The table below lists the Debye temperature, longitudinal speed of sound and formation energy of 11 crystals that contain sulfur. All values were calculated with PET-MAD-S 1.6 using UPET.

| crystal | elastic Debye temperature (K) | longitudinal speed of sound (km/s) | formation energy (eV/atom) |
|---|---|---|---|
| Ge4Te3S (Pm-3m) | 290.2 | 4.3 | 0.00 |
| CaMg2CdS4 (Cm) | 258.3 | 5.1 | -1.56 |
| ZnCu2PbS4 (Ama2) | 237.9 | 3.9 | -0.45 |
| InCuSeS (R3m) | 228.4 | 3.9 | -0.55 |
| CdGeCS (Pmm2) | 343.4 | 5.2 | 0.22 |
| ZnHgSeS (P3m1) | 204.5 | 3.6 | -0.55 |
| Bi2SeSI2 (Pmc2_1) | 101.6 | 1.8 | -0.58 |
| HfP2S6 (Fdd2) | 163.2 | 2.7 | -0.84 |
| NaInS2 (I-42d) | 192.3 | 3.7 | -1.10 |
| Lu4SeS3 (Pm-3m) | 286.3 | 4.3 | -2.06 |
| V2SiS2N2 (P-6m2) | 804.5 | 9.1 | -1.00 |

Crystals with a higher longitudinal speed of sound tend to have a higher Debye temperature as well. An exception is provided by CaMg2CdS4 and Ge4Te3S. The longitudinal speed of sound is higher for CaMg2CdS4, at 5.1 km/s compared with 4.3 km/s, yet the Debye temperature of CaMg2CdS4 is lower, at 258.3 K compared with 290.2 K. At one end of the range lies V2SiS2N2, with a Debye temperature of 804.5 K, and at the other end lies Bi2SeSI2, with a Debye temperature of 101.6 K.